The following table gathers the density of states near the Fermi level and work function of 15 films with (001) faces that contain nitrogen. All values come from calculations with PBE, carried out in CP2K.

| crystal | crystal structure | film | DOS within 0.2 eV of the Fermi level (states/eV per atom) | work function (eV) |
|---|---|---|---|---|
| Zr3CN2(001) | I4/mmm | 6.9 Å | 0.25 | 2.4 |
| ZrN(001) | rock salt | 13.8 Å | 0.30 | 2.3 |
| Ta4N5(001) | I4/m | 6.4 Å | 0.33 | 2.9 |
| Zr2HfCN2(001) | Immm | 9.8 Å | 0.36 | 2.4 |
| HfTi2N3(001) | Immm | 9.2 Å | 0.36 | 3.2 |
| TiN(001) | rock salt | 12.7 Å | 0.36 | 3.0 |
| Ti3CN2(001) | Immm | 13.6 Å | 0.40 | 2.9 |
| Ti2NbCN2(001) | Immm | 13.7 Å | 0.43 | 3.1 |
| ZrTi4N5(001) | Immm | 22.9 Å | 0.45 | 3.0 |
| TaNb2CN2(001) | Immm | 14.0 Å | 0.48 | 3.3 |
| Nb5CN4(001) | I4/m | 8.8 Å | 0.49 | 3.4 |
| Ti2NbN3(001) | Immm | 4.6 Å | 0.64 | 3.3 |
| Zr2HfN3(001) | Immm | 4.9 Å | 0.66 | 3.1 |
| HfVN2(001) | Pmmn | 5.1 Å | 0.75 | 3.5 |
| Hf2TiN3(001) | Immm | 4.7 Å | 0.77 | 3.7 |

In most cases, a crystal with a higher density of states near the Fermi level also has a larger work function, though this should be read as a tendency rather than a strict rule. Looking closely, ZrTi4N5(001) and HfTi2N3(001) do not fit the pattern. The density of states near the Fermi level is 0.45 states/eV per atom for ZrTi4N5(001) and 0.36 states/eV per atom for HfTi2N3(001), while the work function is 3.0 eV for ZrTi4N5(001) and 3.2 eV for HfTi2N3(001), so the work function of ZrTi4N5(001) is smaller. The 5 crystals that contain hafnium have a mean density of states near the Fermi level of 0.58 states/eV per atom, while the remaining ones average 0.41 states/eV per atom. The density of states near the Fermi level ranges from 0.25 states/eV per atom for Zr3CN2(001) up to 0.77 states/eV per atom for Hf2TiN3(001).